### Crystals that contain niobium: volume per atom and bulk modulus

The volume per atom and bulk modulus given here for 9 crystals that contain niobium are calculated values (PBEsol, the unnamed code). The mean atomic mass in the table is determined by the composition alone and is not an output of the calculations.

```
crystal	volume per atom (Å³)	mean atomic mass (u)	bulk modulus (GPa)
HfTa2NbN4 (Pmm2)	10.88	86.2	323
Nb2W2CN (P4mm)	12.52	96.6	316
TiNb3C4 (Pm-3m)	10.77	46.8	310
Hf2TaNbC4 (P4/mmm)	11.54	84.9	291
Zr3Ti2NbN6 (C2/m)	10.83	45.5	284
NbRu (P4/mmm)	15.48	97.0	255
Ta2NbWMo2 (Cmm2)	16.39	138.4	245
Ti2NbPt (Heusler)	15.51	95.9	188
Nb2Se5 (Pmmn)	29.14	83.0	28
```

With some exceptions, the crystals with a higher bulk modulus are those with a smaller volume per atom. One deviation concerns Nb2W2CN and Zr3Ti2NbN6: with 316 GPa against 284 GPa, Nb2W2CN has the higher bulk modulus, yet its volume per atom, 12.52 Å³, is larger than the 10.83 Å³ of Zr3Ti2NbN6.

It cannot be concluded from these calculations that all of the crystals can be made. Some have not been realized outside computation.